Below are calculated values for 9 crystals of space group Fm-3m that contain antimony. The table gives the density and Debye temperature, computed with PET-OMat-S in UPET 0.3.1.

| crystal | density (g/cm³) | elastic Debye temperature (K) |
|---|---|---|
| BiSb3 | 8.36 | 116.9 |
| Cs2AgSbBr6 | 4.40 | 131.3 |
| Pt7Sb | 19.01 | 172.1 |
| Pd7Sb | 11.32 | 244.7 |
| Ir7Sb | 20.12 | 370.8 |
| Ca6BiSbN2 | 4.24 | 383.8 |
| Ni7Sb | 9.34 | 390.2 |
| Sr2VSbO6 | 5.66 | 479.3 |
| Sr2GaSbO6 | 6.04 | 535.2 |

- The data give no clear trend between the density and the Debye temperature.
- Ir7Sb has the highest density in the table, 20.12 g/cm³. Ca6BiSbN2 has the lowest, 4.24 g/cm³.
- The series Ni7Sb 9.34 g/cm³, Pd7Sb 11.32 g/cm³, Pt7Sb 19.01 g/cm³ replaces one element by the next one down its group. The density increases at every step.